### Table of point defects in crystals that contain fluorine with their outward shift of the neighbours and maximum shift of a host atom

Here are 7 point defects in crystals that contain fluorine with their outward shift of the neighbours and maximum shift of a host atom. The values come from PBEsol calculations run in the unnamed code.

\begin{tabular}{lrrrr}
\hline
crystal & crystal structure & defect & mean outward shift of neighbours (Å) & max. shift of a host atom (Å) \\
\hline
Na2AlNiF7 & Imma & Al vacancy, cell of 43 atoms & 0.50 & 0.942 \\
MnNiF6 & R-3 & Ni vacancy, cell of 31 atoms & 0.11 & 0.115 \\
K2MnF4 & I4/mmm & Mn vacancy, cell of 27 atoms & 0.27 & 0.401 \\
HfSF2 & P4/mmm & F vacancy, cell of 31 atoms & -0.05 & 0.165 \\
Ba2CuO2F & R-3m & O vacancy, cell of 41 atoms & -0.15 & 0.180 \\
Rb4VGaF12 & P-3m1 & F vacancy (1-fold site), cell of 35 atoms & 0.16 & 0.781 \\
MgF2 & P4\_2/mnm & Mg vacancy, cell of 23 atoms & 0.16 & 0.201 \\
\hline
\end{tabular}

Broadly, the crystals with a larger maximum shift of a host atom are the ones with a larger outward shift of the neighbours, though there are exceptions. A case that breaks the pattern is the O vacancy in Ba2CuO2F. Its maximum shift of a host atom is larger than that of the Ni vacancy in MnNiF6 (0.180 Å vs. 0.115 Å), and still its outward shift of the neighbours is smaller, -0.15 Å against 0.11 Å for the Ni vacancy in MnNiF6.